# Calculated density of states near the Fermi level, density and volume per atom of crystals that contain cobalt

The table below gives the density of states near the Fermi level, density and volume per atom for 9 crystals that contain cobalt. All values were obtained from WC calculations carried out in SIESTA.

```
crystal          DOS within 0.2 eV of the Fermi level (states/eV per atom)  density (g/cm³)  volume per atom (Å³)
CoAuSn8 (C222)                                                        0.40              8.5                23.655
CoNiGe4 (R-3m)                                                        0.37              7.5                15.084
CoNiSi4 (R-3m)                                                        0.18              5.0                12.820
CoCu5Ag2 (P3m1)                                                       0.49              9.6                12.810
CoNiSiGe (P2_1)                                                       0.45              7.8                11.601
CoCu (C2)                                                             0.87              9.3                10.905
Co3NiSi4 (R3)                                                         0.40              6.7                10.771
MnFeCoNi (Pmmm)                                                       1.37              9.0                10.539
Mn3CoB4 (Pm)                                                          0.48              6.9                 8.063
```

The highest density of states near the Fermi level in the table belongs to MnFeCoNi (1.37 states/eV per atom) and the lowest density of states near the Fermi level to CoNiSi4 (0.18 states/eV per atom). For the majority of entries, a crystal whose density is higher than that of another also has a higher density of states near the Fermi level. This trend is not without exceptions. CoAuSn8 has a higher density than Mn3CoB4 (8.5 g/cm³ against 6.9 g/cm³), yet its density of states near the Fermi level is lower (0.40 states/eV per atom against 0.48 states/eV per atom). Averaged over the 3 crystals that contain silicon, the density of states near the Fermi level is 0.34 states/eV per atom, against 0.66 states/eV per atom for the others.